## Calculated volume per atom and density for a set of crystals that contain sulfur

For 14 crystals that contain sulfur, the volume per atom and density listed in the table are results of calculations carried out with MACE at the MACE-MPA-0 level.

| crystal | volume per atom (Å³) | density (g/cm³) |
|---|---|---|
| CaS2 (I4/mmm) | 25.18 | 2.29 |
| Mg3Zn2S5 (C2/m) | 17.24 | 3.51 |
| ZrS2 (P4_2/nmc) | 21.05 | 4.08 |
| Zn3SeS2 (P3m1) | 21.37 | 4.39 |
| Zr2HfTiS8 (P-42m) | 20.31 | 4.53 |
| CdS (P6_3mc) | 26.31 | 4.56 |
| CuAg2AsS4 (I-4) | 21.56 | 4.64 |
| CuAgAs2S2 (Pmn2_1) | 22.09 | 4.83 |
| Pb2SeS (P-4m2) | 38.65 | 5.64 |
| FeCuRh4S8 (F-43m) | 16.51 | 5.66 |
| SnPb2S4 (Ama2) | 27.67 | 5.67 |
| LaAgSO (P4/nmm) | 18.75 | 6.53 |
| ThPS (P4/nmm) | 21.19 | 7.71 |
| PdPtS2 (Pmmm) | 19.24 | 7.89 |

At one end of the range of volumes per atom stands Pb2SeS with 38.65 Å³, at the other FeCuRh4S8 with 16.51 Å³. Knowing the volume per atom of a crystal in this set says little about its density, since the two vary without any evident pattern.

Throughout, density is obtained as the mean atomic mass over the volume per atom, where a mass in u divided by a volume in Å³ is converted to g/cm³ by the factor 1.6605. Although the volumes per atom of ZrS2 (21.05 Å³) and ThPS (21.19 Å³) are almost equal, their densities differ markedly, at 4.08 g/cm³ and 7.71 g/cm³.